UPET was used with PET-OMat-S to calculate minimum optical phonon frequency, density and mean nearest-neighbour distance. The calculations cover 7 crystals that contain hydrogen. The table below gives the results.

<table>
<tr><th>crystal</th><th>structure</th><th>min. optical phonon at Γ (cm⁻¹)</th><th>density (g/cm³)</th><th>mean nearest-neighbour distance (Å)</th></tr>
<tr><td>Na2H2NCl</td><td>Pm</td><td>-2478.2</td><td>1.924</td><td>1.79</td></tr>
<tr><td>TiMoH</td><td>Cm</td><td>178.2</td><td>6.978</td><td>1.86</td></tr>
<tr><td>ZrH</td><td>P4_2/mmc</td><td>150.3</td><td>5.852</td><td>2.04</td></tr>
<tr><td>Li2SbH2Cl</td><td>Pm</td><td>-1211.6</td><td>2.509</td><td>2.05</td></tr>
<tr><td>Na6HS2Cl</td><td>C2</td><td>-64.0</td><td>1.514</td><td>2.49</td></tr>
<tr><td>NaLiMg2Pd2H6</td><td>P-3m1</td><td>-554.2</td><td>3.405</td><td>1.87</td></tr>
<tr><td>TiCrH</td><td>Amm2</td><td>223.8</td><td>5.554</td><td>1.84</td></tr>
</table>

In this table, a higher density tends to go with a higher minimum optical phonon frequency. The tendency has exceptions. Compare Li2SbH2Cl with Na6HS2Cl. The density is 2.509 g/cm³ for Li2SbH2Cl and 1.514 g/cm³ for Na6HS2Cl, so it is higher for Li2SbH2Cl. The minimum optical phonon frequency is -1211.6 cm⁻¹ for Li2SbH2Cl and -64.0 cm⁻¹ for Na6HS2Cl, which is lower for Li2SbH2Cl. In the phonon table, a negative frequency is the convention for an imaginary one. Any imaginary frequency indicates that this form of the structure is unstable.